### Crystals of four elements, calculated formation energy, mean nearest-neighbour distance and band gap

Calculated values of formation energy, mean nearest-neighbour distance and band gap are given below for 12 crystals of four elements. All calculations used revTPSS and were run in VASP.

```
crystal,structure,formation energy (eV/atom),mean nearest-neighbour distance (Å),band gap (eV)
Cs2Tl2Br3Cl3,Fmm2,-1.283,2.9678,0.75
K4ZnAsP,R3m,-0.417,2.8689,1.04
GeSnTeS,R3m,-0.271,2.8018,0.25
CaCdAsBr,Pmm2,-0.851,2.7045,1.22
AlGaInSb3,P3m1,-0.055,2.6892,0.00
In4SbAs2P,Pmm2,-0.117,2.6327,0.00
NbCd2SbAs4,Pmm2,0.138,2.5654,0.00
Ti2NbVSi4,Pmmm,-0.550,2.5383,0.00
HfMoSiC,R3m,-0.484,2.2831,0.00
Al3B2As3P2,Imm2,-0.132,2.2282,0.48
BaTi2PbO6,I4mm,-2.755,2.0900,1.91
Hf2SiGeO8,Imm2,-2.738,1.8727,2.41
```

The data suggest that the formation energy is generally lower for crystals with a larger band gap. Al3B2As3P2 and Ti2NbVSi4 are an exception: the band gap of Al3B2As3P2 is larger (0.48 eV against 0.00 eV), but its formation energy of −0.132 eV/atom is higher than that of Ti2NbVSi4 (−0.550 eV/atom). Averaged over the 3 crystals that contain antimony, the band gap is 0.00 eV. For the others the mean is 0.90 eV.

Whether each of these crystals can actually be prepared is not shown by such calculations, and some of them are purely hypothetical.